**Table of ionisation energy, electron affinity, surface energy and band gap for films that contain silicon**

The table below lists the ionisation energy, electron affinity, surface energy and band gap of 19 films that contain silicon, calculated with PBEsol in GPAW.

| crystal | crystal structure | film | ionisation energy (eV) | electron affinity (eV) | surface energy (J/m²) | band gap (eV) |
|---|---|---|---|---|---|---|
| CdSiAs2(11-20) | R3m | 8.2 Å | 4.91 | 4.594 | 0.32 | 0.319 |
| CdSiTeC(11-20) | P3m1 | 3.9 Å | 5.27 | 3.838 | 0.39 | 1.432 |
| NbSi2BiO8(100) | I-4m2 | 10.2 Å | 6.48 | 4.740 | 0.47 | 1.742 |
| Ca4SiGe(101) | P4/mmm | 12.3 Å | 2.87 | 2.232 | 0.54 | 0.641 |
| ZnSiBiAs(11-20) | R3m | 8.3 Å | 4.65 | 4.431 | 0.58 | 0.215 |
| MgSiAs2(110) | I-42d | 4.2 Å | 5.39 | 4.270 | 0.62 | 1.116 |
| SiGe2Pb(11-20) | R3m | 4.2 Å | 4.71 | 4.428 | 0.64 | 0.280 |
| Si3Ge4C(010) | Cm | 3.8 Å | 4.95 | 4.472 | 0.74 | 0.478 |
| Cd2SiSnP4(100) | I-4 | 11.5 Å | 5.06 | 4.187 | 0.83 | 0.870 |
| Si5Ge4C(100) | Imm2 | 3.7 Å | 5.06 | 4.373 | 0.92 | 0.690 |
| ZrSiN2F2(010) | Fdd2 | 9.8 Å | 6.16 | 3.321 | 0.93 | 2.839 |
| Si6Ge3C(010) | Cm | 3.8 Å | 5.12 | 4.423 | 1.04 | 0.698 |
| MgSiO3(001) | C2/m | 5.5 Å | 6.47 | 3.548 | 1.29 | 2.923 |
| Si3PbC4(11-20) | P3m1 | 6.5 Å | 4.48 | 4.063 | 1.34 | 0.418 |
| SnSiO4(100) | Pmn2_1 | 8.9 Å | 6.42 | 5.878 | 1.44 | 0.540 |
| HfSiC2(11-20) | R3m | 6.6 Å | 3.87 | 3.049 | 1.70 | 0.819 |
| Si2CN4(010) | P2_1/m | 6.9 Å | 5.23 | 4.322 | 1.83 | 0.909 |
| TiSiC2(11-20) | R3m | 6.3 Å | 4.30 | 3.542 | 2.12 | 0.763 |
| MgSiN2(110) | I-42d | 8.1 Å | 5.34 | 2.792 | 2.20 | 2.545 |

The band gap and the ionisation energy broadly follow each other in this table: where one is larger, the other is mostly higher. An example that does not fit is Cd2SiSnP4(100), whose band gap (0.870 eV) is larger than that of SnSiO4(100) (0.540 eV), although its ionisation energy (5.06 eV) is lower than that of SnSiO4(100) (6.42 eV). At the top of the range in ionisation energy sits NbSi2BiO8(100) with 6.48 eV, and at the bottom Ca4SiGe(101) with 2.87 eV.